The table lists electron affinity, band gap and mean nearest-neighbour distance for 17 films with (110) faces that contain sulfur, calculated with PBE in GPAW.

| crystal | crystal structure | film | electron affinity (eV) | band gap (eV) | mean nearest-neighbour distance (Å) |
|---|---|---|---|---|---|
| Li2S(110) | antifluorite | 10.1 Å | 1.959 | 3.46 | 2.43 |
| ZnS(110) | zinc blende | 3.8 Å | 3.334 | 2.80 | 2.27 |
| LiGaS2(110) | I-42d | 8.0 Å | 3.597 | 2.75 | 2.29 |
| SiS2(110) | I-42d | 12.0 Å | 4.313 | 2.46 | 2.11 |
| Na2S(110) | antifluorite | 9.3 Å | 2.289 | 2.27 | 2.77 |
| SrS(110) | rock salt | 12.9 Å | 1.940 | 2.21 | 2.94 |
| LiPS3(110) | C2/m | 11.3 Å | 4.361 | 2.07 | 2.13 |
| NaS2(110) | I-42d | 6.9 Å | 3.373 | 1.97 | 2.31 |
| BaS(110) | rock salt | 13.7 Å | 1.941 | 1.91 | 3.09 |
| AlCuS2(110) | I-42d | 7.5 Å | 3.735 | 1.79 | 2.24 |
| Zn3Se2S(110) | – | 12 Å, S at the surface | 4.146 | 1.60 | 2.39 |
| PbS(110) | rock salt | 8.5 Å | 3.266 | 1.39 | 2.75 |
| CuBS2(110) | I-42d | 5.3 Å | 4.389 | 1.17 | 1.96 |
| TiSnS4(110) | Imma | 10.2 Å | 5.418 | 0.85 | 2.40 |
| CdHgS2(110) | Pmn2_1 | 14.6 Å | 4.923 | 0.83 | 2.52 |
| CuInS2(110) | I-42d | 7.9 Å | 4.438 | 0.68 | 2.32 |
| Hg3TeS2(110) | – | 7 Å, S at the surface | 5.206 | 0.38 | 2.66 |

Crystals whose band gap is larger tend to have a smaller electron affinity. This does not hold for LiGaS2(110) and BaS(110). Although LiGaS2(110) has the larger band gap (2.75 eV against 1.91 eV), its electron affinity of 3.597 eV is larger than the 1.941 eV of BaS(110).

The 3 crystals that contain lithium have a mean band gap of 2.76 eV, the others one of 1.59 eV. Values of band gap run from 0.38 eV (Hg3TeS2(110)) up to 3.46 eV (Li2S(110)).